The table below lists the lattice parameter a, formation energy and density of 15 crystals of space group P2_13, calculated with r2SCAN in the unnamed plane-wave code. The mean atomic mass is not a calculated result. It follows directly from the formula.

```
crystal,a (Å),mean atomic mass (u),formation energy (eV/atom),density (g/cm³)
AlPd,4.866,66.7,-0.9349,7.7
GaPt,4.920,132.4,-0.6772,14.8
RuSi,4.705,64.6,-0.6616,8.2
AlNi,4.578,42.8,-0.6443,5.9
PtSbAs,6.261,130.6,-0.5470,10.6
CoSi,4.383,43.5,-0.4942,6.9
RhGe,4.906,87.8,-0.4918,9.9
OsSi,4.758,109.2,-0.3775,13.5
NiSi,4.465,43.4,-0.3676,6.5
PdTeSe,6.470,104.3,-0.2971,7.7
FeSi,4.403,42.0,-0.2738,6.5
CrSi,4.558,40.0,-0.1199,5.6
CoGe,4.580,65.8,-0.0350,9.1
OsGe,4.904,131.4,0.1224,14.8
OsPb,5.345,198.7,1.0881,17.3
```

Density ranges from 5.6 g/cm³ for CrSi up to 17.3 g/cm³ for OsPb. Mean atomic mass and density tend to rise together here, with some exceptions. Compare PdTeSe with CoGe. The mean atomic mass of PdTeSe is higher (104.3 u against 65.8 u), yet its density (7.7 g/cm³) is lower than that of CoGe (9.1 g/cm³). The lower density of PdTeSe despite its heavier atoms comes from the space they occupy, 22.57 Å³ per atom against 12.01 Å³ for CoGe.